Calculated maximum gap near the Fermi level, maximum shift of a host atom, outward shift of the neighbours and defect formation energy of point defects in crystals that contain yttrium

The entries in the table are the maximum gap near the Fermi level, maximum shift of a host atom, outward shift of the neighbours and defect formation energy of 16 point defects in crystals that contain yttrium, computed with PBEsol in VASP.

<table>
<tr><th>crystal</th><th>crystal structure</th><th>defect</th><th>max. gap near the Fermi level (eV)</th><th>max. shift of a host atom (Å)</th><th>mean outward shift of neighbours (Å)</th><th>defect formation energy (eV)</th></tr>
<tr><td>YNbO4</td><td>P2/c</td><td>Y-on-Nb antisite, cell of 24 atoms</td><td>3.5</td><td>0.348</td><td>0.247</td><td>3.751</td></tr>
<tr><td>Y2O3</td><td>Ia-3</td><td>Y vacancy (site 1 of 2), cell of 39 atoms</td><td>4.0</td><td>0.292</td><td>0.241</td><td>14.193</td></tr>
<tr><td>YTaO4</td><td>P2/c</td><td>Y-on-Ta antisite, cell of 24 atoms</td><td>3.6</td><td>0.380</td><td>0.197</td><td>4.039</td></tr>
<tr><td>Y3Sc2InN6</td><td>P2/m</td><td>Y vacancy (site 1 of 2), cell of 23 atoms</td><td>0.8</td><td>0.137</td><td>0.114</td><td>9.201</td></tr>
<tr><td>La3YO6</td><td>P3m1</td><td>O vacancy (site 4 of 6), cell of 29 atoms</td><td>2.9</td><td>0.098</td><td>0.092</td><td>6.529</td></tr>
<tr><td>YVO4</td><td>I4_1/amd</td><td>Y vacancy, cell of 35 atoms</td><td>2.8</td><td>0.156</td><td>0.091</td><td>15.934</td></tr>
<tr><td>YHSe</td><td>P-6m2</td><td>Y vacancy, cell of 23 atoms</td><td>1.4</td><td>0.056</td><td>0.056</td><td>9.057</td></tr>
<tr><td>YAl2InN4</td><td>P3m1</td><td>Y-on-In antisite, +3% biaxial strain in the (0001) plane, cell of 32 atoms</td><td>1.6</td><td>0.116</td><td>0.053</td><td>-2.936</td></tr>
<tr><td>Y3Au3Sb4</td><td>I-43d</td><td>Au-on-Sb antisite, cell of 40 atoms</td><td>0.2</td><td>0.086</td><td>0.051</td><td>1.288</td></tr>
<tr><td>Y2HfTiO7</td><td>Cm</td><td>O vacancy (site 2 of 5), cell of 32 atoms</td><td>2.7</td><td>0.181</td><td>0.040</td><td>6.427</td></tr>
<tr><td>Y2ScAlO6</td><td>P-6m2</td><td>O vacancy (next to 3 Sc), cell of 29 atoms</td><td>1.6</td><td>0.032</td><td>0.016</td><td>6.348</td></tr>
<tr><td>YScTa2O8</td><td>P2</td><td>O vacancy (next to 2 Ta and 1 Y), cell of 23 atoms</td><td>2.5</td><td>0.116</td><td>-0.043</td><td>6.021</td></tr>
<tr><td>YSc2InN4</td><td>I-4m2</td><td>Sc-on-In antisite, cell of 32 atoms</td><td>0.5</td><td>0.073</td><td>-0.068</td><td>-4.493</td></tr>
<tr><td>LuYTa2O8</td><td>C2</td><td>O vacancy (site 4 of 4), cell of 23 atoms</td><td>2.7</td><td>0.243</td><td>-0.145</td><td>6.471</td></tr>
<tr><td>YTaSi2O8</td><td>I-4m2</td><td>Si vacancy (site 2 of 2), cell of 35 atoms</td><td>2.0</td><td>0.516</td><td>-0.257</td><td>10.992</td></tr>
<tr><td>YAlO3</td><td>Imma</td><td>Al-on-Y antisite, cell of 40 atoms</td><td>4.3</td><td>0.520</td><td>-0.275</td><td>3.612</td></tr>
</table>

The maximum shift of a host atom ranges from 0.032 Å for the O vacancy in Y2ScAlO6 to 0.520 Å for the Al-on-Y antisite in YAlO3. On the whole, the maximum shift of a host atom is larger where the maximum gap near the Fermi level is larger.

An exception is found in the O vacancy in La3YO6 and the Si vacancy in YTaSi2O8, where the crystal with the larger maximum gap near the Fermi level, the O vacancy in La3YO6 (2.9 eV against 2.0 eV), has the smaller maximum shift of a host atom, 0.098 Å against 0.516 Å. Taking the 11 crystals that contain oxygen as one group and the rest as another, the mean maximum shift of a host atom comes to 0.262 Å and 0.094 Å.

The defect energies refer to atoms exchanged with the pure elements, and the defects themselves are neutral.